For 9 crystals of space group C2/m that contain selenium we calculated the formation energy and band gap with r2SCAN, using GPAW. The results are collected in the table below. Do not count the mean atomic mass among the computed results. It is fixed by the formula.

```
crystal      mean atomic mass (u)  formation energy (eV/atom)  band gap (eV)
KHgSe                       106.2                      -0.823           0.97
Pb4TeSeS2                   137.4                      -0.617           0.75
Cd2Pb3Se5                   124.1                      -0.645           0.72
ZrPtSn2Se8                   96.3                      -0.668           0.42
Ge4TeSeS2                    70.2                      -0.094           0.21
Cd3Te2Se                    111.9                      -0.460           0.00
CdHg4Te3Se2                 145.6                      -0.184           0.00
Sn8TeSe7                    101.9                      -0.379           0.00
Sn4TeSeS2                    93.2                      -0.350           0.00
```

The series Ge4TeSeS2 0.21 eV, Sn4TeSeS2 0.00 eV, Pb4TeSeS2 0.75 eV replaces a single element by the next one down its group, yet the band gap goes up at some steps and down at others. The table shows an inverse tendency between formation energy and band gap. A higher formation energy mostly comes with a smaller band gap.

Ge4TeSeS2 and Cd3Te2Se go against this tendency. The formation energy of Ge4TeSeS2 (-0.094 eV/atom) is higher than that of Cd3Te2Se (-0.460 eV/atom), yet its band gap (0.21 eV) is larger than the band gap of Cd3Te2Se (0.00 eV). Splitting the table by whether the crystals contain tellurium gives a mean band gap of 0.16 eV for those 6 crystals and 0.70 eV for the rest.